### Calculated electron affinity, band gap, ionisation energy and surface energy for a set of films that contain antimony

The following table presents the electron affinity, band gap, ionisation energy and surface energy of 6 films that contain antimony, as calculated with PBEsol using GPAW.

| crystal | crystal structure | film | electron affinity (eV) | band gap (eV) | ionisation energy (eV) | surface energy (J/m²) |
|---|---|---|---|---|---|---|
| In3SbAsP(11-20) | P3m1 | 8.7 Å | 3.98 | 0.89 | 4.87 | 0.48 |
| AlGaSbAs(11-20) | R3m | 12.6 Å | 4.20 | 0.65 | 4.84 | 0.58 |
| Al2GaSb3(100) | Imm2 | 8.7 Å | 4.16 | 0.63 | 4.79 | 0.61 |
| GaSb(11-20) | wurtzite | 12.9 Å | 3.96 | 0.68 | 4.65 | 0.49 |
| GaIn2Sb3(100) | I-4m2 | 9.0 Å | 4.05 | 0.49 | 4.54 | 0.48 |
| NaSb(001) | P2_1/c | 5.5 Å | 2.48 | 1.19 | 3.67 | 0.23 |

The table shows a tendency for the band gap to decrease as the electron affinity increases, such that crystals with a larger electron affinity mostly have a smaller band gap. AlGaSbAs(11-20) and GaIn2Sb3(100) do not follow the tendency. The electron affinity is 4.20 eV for AlGaSbAs(11-20) and 4.05 eV for GaIn2Sb3(100), so larger for AlGaSbAs(11-20), while the band gap of AlGaSbAs(11-20) (0.65 eV) is larger than that of GaIn2Sb3(100) (0.49 eV). The band gap ranges from 0.49 eV for GaIn2Sb3(100) to 1.19 eV for NaSb(001).